**Notes on maximum atomic spin moment and gap between filled and empty levels in point defects in crystals that contain gallium**

For each of 8 point defects in crystals that contain gallium, the maximum atomic spin moment and gap between filled and empty levels were calculated with r2SCAN, using the unnamed plane-wave code, and are entered in the table.

```json
[
  {"crystal": "GaCuSe2", "crystal structure": "I-42d", "defect": "Cr-doped, cell of 32 atoms", "max. spin moment of an atom (μB)": 3.965, "gap between filled and empty levels (eV)": 0.00},
  {"crystal": "GaN", "crystal structure": "zinc blende", "defect": "3.7% Cr", "max. spin moment of an atom (μB)": 2.440, "gap between filled and empty levels (eV)": 0.00},
  {"crystal": "Ga2O3", "crystal structure": "C2/m", "defect": "Ga vacancy (6-fold site), cell of 29 atoms", "max. spin moment of an atom (μB)": 0.685, "gap between filled and empty levels (eV)": 0.47},
  {"crystal": "ZnGa2S4", "crystal structure": "P-42m", "defect": "P-doped, cell of 28 atoms", "max. spin moment of an atom (μB)": 0.462, "gap between filled and empty levels (eV)": 1.12},
  {"crystal": "GaP", "crystal structure": "wurtzite", "defect": "6.25% Se", "max. spin moment of an atom (μB)": 0.301, "gap between filled and empty levels (eV)": 0.33},
  {"crystal": "Al6GaP7", "crystal structure": "Cm", "defect": "P vacancy (site 6 of 7), cell of 41 atoms", "max. spin moment of an atom (μB)": 0.152, "gap between filled and empty levels (eV)": 0.32},
  {"crystal": "GaAgO2", "crystal structure": "Pna2_1", "defect": "Zn-doped, cell of 32 atoms", "max. spin moment of an atom (μB)": 0.132, "gap between filled and empty levels (eV)": 0.00},
  {"crystal": "GaIn5Se6", "crystal structure": "–", "defect": "Ga-on-Se antisite (site 5 of 6), sheet, cell of 36 atoms", "max. spin moment of an atom (μB)": 0.123, "gap between filled and empty levels (eV)": 0.08}
]
```

In this table the gap between filled and empty levels and the maximum atomic spin moment show no clear relation.